Band gap, effective hole mass and effective electron mass for crystals of space group Pm, as calculated

We list below the band gap, effective hole mass and effective electron mass of 9 crystals of space group Pm. None of these numbers is measured: all come from PBEsol calculations run in VASP 6.6.1.

| crystal | band gap (eV) | hole mass (mₑ) | electron mass (mₑ) |
|---|---|---|---|
| Al2InBN4 | 2.3 | 0.76 | 0.29 |
| Zn6WMoN8 | 2.2 | 1.41 | 1.45 |
| ScInN2 | 1.4 | 0.57 | 0.36 |
| Be7HgTe8 | 1.0 | 0.30 | 0.26 |
| Mg2Zn4GaIn3O12 | 0.7 | 0.80 | 0.17 |
| Al3InSbAsP2 | 0.6 | 0.21 | 0.15 |
| Zn8Cd2TeSeS8 | 0.6 | 0.31 | 0.14 |
| Al5InSb2As4 | 0.5 | 0.17 | 0.10 |
| ZnCdCu4Si2Se8 | 0.4 | 0.22 | 0.08 |

The effective electron mass is largest for Zn6WMoN8, at 1.45 mₑ, and smallest for ZnCdCu4Si2Se8, at 0.08 mₑ. There is a tendency for the effective electron mass and the band gap to rise together: crystals with a larger effective electron mass usually have a larger band gap.

One exception: Zn6WMoN8 has a larger effective electron mass than Al2InBN4 (1.45 mₑ against 0.29 mₑ), while its band gap is smaller (2.2 eV against 2.3 eV). Of the crystals in the table, 3 contain nitrogen. Their mean effective electron mass is 0.70 mₑ, while that of the others is 0.15 mₑ. Keep in mind that PBEsol tends to give band gaps below those found in measurements.